### Antimony-doped crystals: density of states near the Fermi level and substitution energy

We start from a table of 16 antimony-doped crystals. For each one it gives the density of states near the Fermi level and substitution energy, as calculated with PBE+D3(BJ) in the unnamed plane-wave code.

```
crystal	crystal structure	defect	DOS within 0.4 eV of the Fermi level (states/eV per atom)	substitution energy (eV)
W3MoTe8	Pm	Sb-doped, cell of 24 atoms	0.306	0.529
MoTe2	P2_1/m	Sb-doped, cell of 24 atoms	0.361	0.634
NbWSe4	P-6m2	Sb-doped, cell of 24 atoms	0.535	3.591
Ti3Te2Se4	P-3m1	Sb-doped, cell of 36 atoms	0.425	0.875
VSe2	CdI2 type	Sb-doped, +1.5% biaxial strain in the (0001) plane, cell of 24 atoms	0.663	1.084
WMoS2O2	P-6m2	Sb-doped, −1% biaxial strain in the (0001) plane, cell of 24 atoms	0.286	4.914
Pt3SnSe6S2	P3m1	Sb-doped, cell of 48 atoms	0.225	0.177
VSnS4	P2/m	Sb-doped, cell of 24 atoms	0.494	0.311
PtSnSe3S	P3m1	Sb-doped, cell of 24 atoms	0.290	0.246
PtSeS	C2/m	Sb-doped, cell of 36 atoms	0.213	0.114
HfNbS4	P-3m1	Sb-doped, cell of 24 atoms	0.240	2.455
VWS4	P-6m2	Sb-doped, cell of 24 atoms	0.428	5.426
PdBi2	I4/mmm	Sb-doped, −1.2% biaxial strain in the (001) plane, cell of 27 atoms	0.391	-0.001
NbMoSe2S2	P-6m2	Sb-doped, cell of 24 atoms	0.337	1.255
Bi8TeSe3	P3m1	Sb-doped, cell of 48 atoms	0.437	-0.038
Ge2Se3S	P3m1	Sb-doped, cell of 24 atoms	0.343	0.169
```

In this set, no crystal has a substitution energy above that of Sb-doped VWS4 (5.426 eV), and none has one below that of Sb-doped Bi8TeSe3 (-0.038 eV). The density of states near the Fermi level does not follow the substitution energy in any clear way for these crystals.

These are neutral defects. Their energies are for exchange of atoms with the pure elements.